### Crystals of space group I-4: minimum direct gaps

The minimum direct gaps were calculated for 12 crystals of space group I-4. The method is HSE06. The program is the unnamed code. The geometries used here were relaxed with another method, r2SCAN. Note on the mean atomic mass: it is taken from the formula. It was not calculated.

\begin{tabular}{lrr}
\hline
crystal & mean atomic mass (u) & minimum direct gap (eV) \\
\hline
HfTiGe2O8 & 42 & 4.4 \\
AlGaCu2S4 & 44 & 2.6 \\
MgCdGe2P4 & 51 & 2.2 \\
MgCdSi2P4 & 40 & 2.1 \\
ZnCdGe2P4 & 56 & 1.9 \\
MgCdSn2P4 & 62 & 1.7 \\
Ga2CuAuS4 & 66 & 1.6 \\
AlGaAu2S4 & 77 & 1.5 \\
SrCdSn2P4 & 70 & 1.0 \\
In2CuAgTe4 & 114 & 0.9 \\
Cu2ZnSnSe4 & 78 & 0.8 \\
MgCdPb2P4 & 84 & 0.6 \\
\hline
\end{tabular}

The minimum direct gap is largest for HfTiGe2O8 (4.4 eV) and smallest for MgCdPb2P4 (0.6 eV). The mean atomic mass and the minimum direct gap tend to move in opposite directions. A higher mean atomic mass mostly goes with a smaller minimum direct gap. The tendency does not hold for AlGaCu2S4 and MgCdSi2P4. The mean atomic mass of AlGaCu2S4 is higher (44 u, against 40 u for MgCdSi2P4). Its minimum direct gap is larger (2.6 eV, against 2.1 eV). The 3 crystals that contain germanium have a mean minimum direct gap of 2.8 eV. The others have a mean of 1.4 eV.